## Substitution energy and distance to the site's neighbours of point defects in crystals that contain oxygen

The following table collects substitution energy and distance to the site's neighbours for 8 point defects in crystals that contain oxygen. These are calculated values, obtained with PBEsol using GPAW 26.7.0.

```
crystal   crystal structure                            defect  substitution energy (eV)  mean distance to neighbours (Å)
LaNbO4                 C2/c        Lu-doped, cell of 24 atoms                     0.437                            2.349
ZrO2               P4_2/nmc        Nb-doped, cell of 24 atoms                     3.356                            1.993
BPO4                    I-4        Si-doped, cell of 30 atoms                     1.423                            1.630
CdH2O2                    –  N-doped, sheet, cell of 35 atoms                     4.491                            1.032
KLaTi2O6             P4/mmm         N-doped, cell of 40 atoms                     5.428                            1.924
BaTiO3                 Amm2        Sr-doped, cell of 30 atoms                    −0.171                            2.791
ZrTi3O8                C222        Ta-doped, cell of 36 atoms                     0.821                            1.978
ZnSiH2O4                 Pm        Al-doped, cell of 32 atoms                     0.465                            1.927
```

The substitution energy of N-doped KLaTi2O6, 5.428 eV, is the highest in the table, while that of Sr-doped BaTiO3, −0.171 eV, is the lowest. There is a tendency in the table for the distance to the site's neighbours to be smaller where the substitution energy is higher. We should not read too much into this tendency. For Nb-doped ZrO2 the substitution energy is 3.356 eV and for Al-doped ZnSiH2O4 it is 0.465 eV, so Nb-doped ZrO2 has the higher substitution energy. Its distance to the site's neighbours, however, is larger, at 1.993 Å against 1.927 Å.

Each defect is neutral, and its energy is calculated for an exchange of atoms with the pure elements.